The table collects calculated maximum gap near the Fermi level and maximum atomic spin moment for 13 point defects in crystals that contain indium. The method was PBE, and the program SIESTA. The calculations use structures that had previously been relaxed with PBEsol.

| crystal | crystal structure | defect | max. gap near the Fermi level (eV) | max. spin moment of an atom (μB) |
|---|---|---|---|---|
| Mn2In2O7 | Fd-3m | Mn vacancy, cell of 43 atoms | 0.33 | 2.76 |
| Mg3GaInO6 | R3m | N-doped, cell of 33 atoms | 1.74 | 0.74 |
| ScInCdO4 | R3m | middle pair of N dopants, cell of 28 atoms | 0.46 | 0.63 |
| ScZnInO4 | R3m | Sc vacancy, cell of 27 atoms | 1.73 | 0.59 |
| Al2GaInO6 | Cm | Al vacancy (4-fold site), cell of 29 atoms | 2.04 | 0.58 |
| YAl2InN4 | P-42m | 25% C | 0.67 | 0.55 |
| Sc2GaInO6 | R3 | Sc vacancy (site 2 of 2), cell of 39 atoms | 2.80 | 0.54 |
| ZnIn2O4 | spinel | Zn vacancy, cell of 27 atoms | 1.46 | 0.39 |
| TaInO4 | P2/c | In-on-Ta antisite, cell of 24 atoms | 3.45 | 0.39 |
| Sc3Zn2InO8 | Cm | Sc vacancy (site 1 of 3), cell of 27 atoms | 2.48 | 0.25 |
| LiInO2 | I4_1/amd | Li-on-In antisite, +1.2% biaxial strain in the (001) plane, cell of 32 atoms | 2.06 | 0.24 |
| Al2GaInN4 | Pm | Hg-doped, cell of 32 atoms | 1.76 | 0.20 |
| Al5InN6 | P2/m | Al vacancy (site 2 of 3), cell of 23 atoms | 2.94 | 0.16 |

By and large, the maximum atomic spin moment falls as the maximum gap near the Fermi level rises in this table, so that a larger maximum gap near the Fermi level usually means a smaller maximum atomic spin moment. Compare the Sc vacancy in Sc2GaInO6 with Hg-doped Al2GaInN4. The maximum gap near the Fermi level of the Sc vacancy in Sc2GaInO6 is 2.80 eV, that of Hg-doped Al2GaInN4 1.76 eV, and yet the maximum atomic spin moment of the Sc vacancy in Sc2GaInO6 (0.54 μB) is larger than that of Hg-doped Al2GaInN4 (0.20 μB). Looking down the column for maximum atomic spin moment, we find the largest value for the Mn vacancy in Mn2In2O7 (2.76 μB) and the smallest for the Al vacancy in Al5InN6 (0.16 μB).